The following table collects the calculated bulk modulus, Young's modulus and volume per atom of 6 crystals of space group C2/m. The calculations were carried out in MACE 0.3.16 at the MACE-MPA-0 level.

| crystal | bulk modulus (GPa) | Young's modulus (GPa) | volume per atom (Å³) |
|---|---|---|---|
| MgZn6O7 | 176.27 | 184.67 | 10.111 |
| MnFeNi2 | 144.11 | 212.25 | 11.440 |
| Al2InCu3O6 | 141.79 | 151.55 | 11.549 |
| Ni8PtRu3 | 231.22 | 252.09 | 12.230 |
| Cd2Ag3BiO6 | 83.32 | 61.67 | 16.650 |
| SnPb4S5 | 50.38 | 62.63 | 26.797 |

The Young's modulus ranges from 61.67 GPa for Cd2Ag3BiO6 to 252.09 GPa for Ni8PtRu3. Crystals with a higher Young's modulus tend to have a higher bulk modulus as well. A counterexample is provided by MnFeNi2 and MgZn6O7. The Young's modulus is 212.25 GPa for MnFeNi2 and 184.67 GPa for MgZn6O7, so that of MnFeNi2 is higher. The bulk modulus is 144.11 GPa for MnFeNi2 and 176.27 GPa for MgZn6O7, so that of MnFeNi2 is lower.